This table gives calculated minimum direct gaps for 7 crystals that contain zinc. The method is PW91, and the program is ABINIT 10.8.3. All calculations start from structures that had been relaxed with PBE. The mean atomic mass in the table follows from the formula alone and needs no calculation.

| crystal | mean atomic mass (u) | minimum direct gap (eV) |
|---|---|---|
| MgZnO2 (P3m1) | 30.42 | 1.79 |
| Mg2Zn3S5 (R3m) | 40.51 | 2.25 |
| MgZnO2 (Pmn2_1) | 30.42 | 1.80 |
| MgZnO2 (R-3m) | 30.42 | 2.80 |
| Zn3CdTe4 (R3m) | 102.37 | 0.70 |
| Mg2Zn3Se5 (R3m) | 63.96 | 1.43 |
| Zn3CdO4 (R3m) | 46.57 | 0.18 |

As a rule, though not without exceptions, a larger minimum direct gap goes with a lower mean atomic mass in this table. Mg2Zn3S5 and MgZnO2 (P3m1) go against the tendency. With 2.25 eV against 1.79 eV, the minimum direct gap of Mg2Zn3S5 is larger, while its mean atomic mass, 40.51 u, is higher than that of MgZnO2 (P3m1), 30.42 u. The largest minimum direct gap belongs to MgZnO2 (R-3m) (2.80 eV), the smallest minimum direct gap to Zn3CdO4 (0.18 eV).